Here we compare 9 crystals of three elements by their minimum optical phonon frequency and maximum zone-centre phonon frequency without LO shift. All values come from calculations with MACE-MPA-0 in MACE.

```
crystal           min. optical phonon at Γ (cm⁻¹)  max. phonon at Γ, no LO shift (cm⁻¹)
TiAl2Ni (I4/mmm)                              151                                332.82
LiTaO3 (R-3)                                  106                                785.60
ScTaO4 (P2_1)                                 105                                792.40
HfNbO4 (Pc)                                    88                                631.80
ZrGeO4 (P2_1/c)                                62                                733.05
HfSnS4 (P-4m2)                                 50                                301.59
CoAgO2 (P6_3mc)                               -48                                476.62
Ge3SnTe4 (Pmmm)                               -75                                141.75
Sn5SeS4 (Immm)                                -80                                232.79
```

In most cases, a crystal with a higher minimum optical phonon frequency also shows a higher maximum zone-centre phonon frequency without LO shift. Compare TiAl2Ni with ZrGeO4: the minimum optical phonon frequency is 151 cm⁻¹ for TiAl2Ni and 62 cm⁻¹ for ZrGeO4, while the maximum zone-centre phonon frequency without LO shift is 332.82 cm⁻¹ and 733.05 cm⁻¹. So the crystal with the higher minimum optical phonon frequency here has the lower maximum zone-centre phonon frequency without LO shift. On average, the minimum optical phonon frequency is -35 cm⁻¹ for the 3 crystals that contain tin and 77 cm⁻¹ for the rest.

A negative value among the phonon frequencies signals an imaginary frequency. It follows that this form of the structure is not stable.